Here you find 13 crystals that contain indium with their effective electron mass and mean nearest-neighbour distance, each calculated with PBE in the unnamed plane-wave code.

| crystal | structure | electron mass (mₑ) | mean nearest-neighbour distance (Å) |
|---|---|---|---|
| InAu7O4 | C2/m | 0.74 | 2.094 |
| Sc5In2N7 | C2/m | 0.47 | 2.238 |
| Al7InAs2P6 | C2 | 0.37 | 2.410 |
| Y2ScIn3N6 | Pm | 0.29 | 2.187 |
| Ga3InCd2O8 | R-3m | 0.17 | 2.070 |
| GaInO3 | R-3c | 0.15 | 2.023 |
| YAl2InN4 | Cmmm | 0.15 | 2.240 |
| YInN2 | I4/mmm | 0.13 | 2.357 |
| GaIn2P3 | Cm | 0.06 | 2.467 |
| AlInSbP | Cm | 0.06 | 2.528 |
| Al3Ga4InAs8 | P3m1 | 0.04 | 2.492 |
| InP | I-4m2 | 0.04 | 2.581 |
| Al2In4As5P | P1 | 0.03 | 2.509 |

You can see a tendency for the effective electron mass to be smaller where the mean nearest-neighbour distance is larger. Compare Sc5In2N7 and GaInO3: the mean nearest-neighbour distance is 2.238 Å for Sc5In2N7 and 2.023 Å for GaInO3, while the effective electron mass is 0.47 mₑ and 0.15 mₑ. So Sc5In2N7 has the larger mean nearest-neighbour distance but a larger effective electron mass.